## Films that contain calcium: ionisation energy and electron affinity from calculation

The ionisation energy and electron affinity shown for these 11 films that contain calcium are calculated values, obtained with r2SCAN in the unnamed plane-wave code.

```
crystal           crystal structure    film  ionisation energy (eV)  electron affinity (eV)
CaRu2O6(11-20)                P-31m   5.2 Å                    4.78                    4.49
SrCaCu2P2(11-20)              P-3m1   6.0 Å                    3.93                    3.22
CaPdBN(100)                  P4/nmm  13.1 Å                    3.25                    3.18
Ca2Ge3O8(110)                  C2/m  10.3 Å                    6.86                    3.13
CaLi2SiO4(100)                I-42m   7.5 Å                    7.19                    2.98
SrCaTe2(110)                 P4/mmm  19.4 Å                    4.75                    2.59
CaCu2S2(11-20)                P-3m1  15.4 Å                    4.01                    2.44
CaBr2(001)                   rutile  11.0 Å                    6.63                    1.69
CaSO4(100)                     Cmcm   3.5 Å                    7.46                    1.58
SrCa2F6(10-10)                P-3m1   6.8 Å                    7.89                    1.15
CaF2(311)                  fluorite  21.2 Å                    7.66                    1.06
```

At the top stands CaRu2O6(11-20), whose electron affinity of 4.49 eV is the largest in the table. At the other end lies CaF2(311), at 1.06 eV. As a rule, though not without exceptions, the electron affinity is smaller where the ionisation energy is higher.

One pair that goes against it is Ca2Ge3O8(110) and CaCu2S2(11-20). Although Ca2Ge3O8(110) has the higher ionisation energy, 6.86 eV compared with 4.01 eV, its electron affinity of 3.13 eV is larger than the 2.44 eV of CaCu2S2(11-20). A close match in ionisation energy does not guarantee one in electron affinity. CaRu2O6(11-20) (4.78 eV) and SrCaTe2(110) (4.75 eV) show this, with electron affinities of 4.49 eV and 2.59 eV.